## Computed formation energy, elastic constant C13 and bulk modulus for crystals of three elements

For 6 crystals of three elements I calculated formation energy, elastic constant C13 and bulk modulus with PW91. The runs were done in GPAW, and the results are in the table.

```
crystal  structure  formation energy (eV/atom)  C13 (GPa)  bulk modulus (GPa)
GaBP2         P3m1                     -0.1262      39.64              103.75
ScInN2      P4/mmm                     -0.7583     122.31              180.73
ScGaN2      P4/mmm                     -0.9142     126.05              197.75
YAlN2       P4/mmm                     -1.0581     100.07              176.41
ScAlN2      P4/mmm                     -1.4309     131.68              215.66
LaH2F       P6/mmm                     -1.6777       9.01               56.39
```

The highest elastic constant C13 in the table belongs to ScAlN2 (131.68 GPa), the lowest to LaH2F (9.01 GPa). The order by bulk modulus and the order by elastic constant C13 are identical for every entry. Splitting the table, the 3 crystals that contain scandium average 126.68 GPa in elastic constant C13, against 49.57 GPa for all others.